Calculations with r2SCAN in VASP 6.6.1 provided the band gaps of the 12 crystals of space group C2/c listed here. Before these calculations, all structures had been relaxed with PBE. The column with the mean atomic mass follows from the formula alone.

| crystal | mean atomic mass (u) | band gap (eV) |
|---|---|---|
| SiO2 | 20 | 6.2 |
| Li2CO3 | 12 | 5.7 |
| Na4B2O5 | 18 | 4.3 |
| Ta2O5 | 63 | 3.5 |
| Nb2O5 | 38 | 2.9 |
| V2O5 | 26 | 1.5 |
| BiVO4 | 54 | 1.1 |
| RbFeTe2 | 99 | 0.7 |
| Cu2Te | 85 | 0.6 |
| Hf3NbN4 | 86 | 0.0 |
| RhRu2 | 102 | 0.0 |
| KFeSe2 | 63 | 0.0 |

Along V2O5 1.5 eV, Nb2O5 2.9 eV, Ta2O5 3.5 eV, where a single element moves down its group, the band gap grows at each step. As a tendency, the mean atomic mass is lower for the crystals with a larger band gap. RbFeTe2 does not follow this tendency: its band gap is larger than that of KFeSe2 (0.7 eV compared with 0.0 eV), yet its mean atomic mass is higher (99 u compared with 63 u). The same holds for Ta2O5 relative to V2O5: the band gap is larger for Ta2O5 (3.5 eV vs. 1.5 eV), whereas the mean atomic mass is higher (63 u vs. 26 u). The 7 crystals that contain oxygen have a mean band gap of 3.6 eV. For the others, the mean is 0.3 eV.